We calculate the band gap and Poisson's ratio of 8 crystals of space group I4/mmm with LDA, running CP2K, and collect the results in this table. Expect band gaps from LDA to be smaller than measured band gaps in most cases.

| crystal | band gap (eV) | Poisson's ratio |
|---|---|---|
| Ca4As2O | 1.020 | 0.21 |
| Ca4Sb2O | 0.697 | 0.22 |
| Ca4P2O | 1.035 | 0.22 |
| YSc2GaN4 | 0.367 | 0.24 |
| SnPb2SeS2 | 0.000 | 0.27 |
| Sn | 0.000 | 0.40 |
| YSc2InN4 | 0.500 | 0.24 |
| Ca4Bi2O | 0.653 | 0.22 |

- The table's highest Poisson's ratio belongs to Sn (0.40), its lowest to Ca4As2O (0.21).
- The Poisson's ratio and the band gap tend to move in opposite directions: a higher Poisson's ratio usually comes with a smaller band gap.
- Ca4P2O breaks the pattern relative to Ca4As2O. Its Poisson's ratio is higher (0.22 against 0.21), while its band gap is larger (1.035 eV against 1.020 eV).
- The 4 crystals that contain calcium have a mean Poisson's ratio of 0.22. The others average 0.29.